# Crystals that contain nickel compared by density of states near the Fermi level, Young's modulus and formation energy

The table lists 6 crystals that contain nickel with their density of states near the Fermi level, Young's modulus and formation energy. We calculate all values with LDA in VASP 6.6.1.

```
crystal     structure  DOS within 0.2 eV of the Fermi level (states/eV per atom)  Young's modulus (GPa)  formation energy (eV/atom)
FeNiS4           P2/m                                                       0.56                 216.81                       -0.66
TiNiWMo         F-43m                                                       1.22                 204.15                       -0.06
YNi2      cubic Laves                                                       0.47                 148.68                       -0.47
NiSi2        fluorite                                                       0.29                 146.78                       -0.46
TaAl2Ni         I-4m2                                                       0.75                 144.32                       -0.22
NiAg5Sn2         Pmm2                                                       0.33                  91.87                        0.00
```

As a rule, a higher Young's modulus comes with a lower formation energy. The rule is a tendency, not a law. An exception is TiNiWMo against NiSi2. Its Young's modulus is higher (204.15 GPa against 146.78 GPa), yet its formation energy is higher (-0.06 eV/atom against -0.46 eV/atom). The Young's modulus of FeNiS4 is 216.81 GPa. This is the highest value here. The lowest value belongs to NiAg5Sn2, at 91.87 GPa.